The table lists the distance to the site's neighbours, gap between filled and empty levels and change in volume per atom of 13 titanium-doped crystals, calculated with HSE06 in the unnamed plane-wave code.

```
crystal  crystal structure                      defect  mean distance to neighbours (Å)  gap between filled and empty levels (eV)  change in volume (%)
GaInTe2             I4/mcm  Ti-doped, cell of 32 atoms                            2.618                                      0.00                  1.03
MgBi2O6           P4_2/mnm  Ti-doped, cell of 36 atoms                            1.975                                      0.00                 -1.75
CdSiP2               I-42d  Ti-doped, cell of 40 atoms                            2.515                                      1.36                 -0.25
Ca2VO3                C2/m  Ti-doped, cell of 48 atoms                            2.228                                      1.87                  0.23
TaAs                I4_1md  Ti-doped, cell of 36 atoms                            2.583                                      0.00                 -0.13
Mo3Se4                 R-3  Ti-doped, cell of 28 atoms                            2.770                                      0.31                  1.77
SnO2              P4_2/mnm  Ti-doped, cell of 24 atoms                            1.978                                      3.47                 -1.76
LaVO4               P2_1/c  Ti-doped, cell of 24 atoms                            1.820                                      2.27                  1.59
ScVO4             I4_1/amd  Ti-doped, cell of 48 atoms                            1.792                                      0.71                  0.86
Bi2SiO5             Cmc2_1  Ti-doped, cell of 32 atoms                            2.206                                      2.36                  0.57
MgTe              wurtzite  Ti-doped, cell of 48 atoms                            2.828                                      2.41                  0.20
SiN2                  Pa-3  Ti-doped, cell of 48 atoms                            1.999                                      3.31                  1.95
ZnSnP2               I-42d  Ti-doped, cell of 40 atoms                            2.396                                      1.64                 -0.75
```

With a distance to the site's neighbours of 1.975 Å for Ti-doped MgBi2O6 and 1.999 Å for Ti-doped SiN2, the two are almost equal in distance to the site's neighbours. Their gap between filled and empty levels, at 0.00 eV and 3.31 eV, is not. Sorting by distance to the site's neighbours gives no clear ordering of the gap between filled and empty levels. For the 3 crystals that contain silicon, the mean gap between filled and empty levels is 2.34 eV, compared with 1.27 eV for the others.